The table below lists effective electron mass, effective hole mass and band gap for 12 crystals that contain selenium, calculated with PBEsol in VASP.

| crystal | structure | electron mass (mₑ) | hole mass (mₑ) | band gap (eV) |
|---|---|---|---|---|
| Cs2Se3 | Cmc2_1 | 0.488 | 1.6 | 0.68 |
| Y3BiSeSO4 | Amm2 | 0.970 | 1.4 | 1.97 |
| Li6Sb2Se5S | P1 | 0.569 | 1.1 | 1.71 |
| Al2Se3 | Cc | 0.188 | 1.0 | 1.83 |
| NaY3TeSeS3 | P-6 | 0.524 | 0.7 | 1.34 |
| Be2HgSeS2 | Imm2 | 0.470 | 0.7 | 1.14 |
| SiGeSn2Se4S4 | C2 | 0.278 | 0.7 | 1.57 |
| MgZn5Se3S3 | Pm | 0.143 | 0.4 | 1.52 |
| Zn6Cd6TeSe2S9 | P31m | 0.120 | 0.3 | 0.93 |
| MgZnCd2Se4 | Cm | 0.099 | 0.3 | 0.99 |
| Zn3BeSe4 | R3m | 0.122 | 0.3 | 1.65 |
| Cd4Te3Se | P3m1 | 0.049 | 0.1 | 0.32 |

In most pairs of crystals, the one with the larger effective hole mass also has the larger effective electron mass. Cs2Se3 and Li6Sb2Se5S do not fit this pattern. Effective hole mass is larger for Cs2Se3 (1.6 mₑ against 1.1 mₑ), while its effective electron mass is smaller (0.488 mₑ against 0.569 mₑ).

Effective electron mass is largest for Y3BiSeSO4 (0.970 mₑ) and smallest for Cd4Te3Se (0.049 mₑ). Mean effective electron mass is 0.089 mₑ for the 3 crystals that contain cadmium and 0.417 mₑ for the rest. Not every crystal here is known to be makeable, since calculations of this kind do not show that. Some exist only on paper.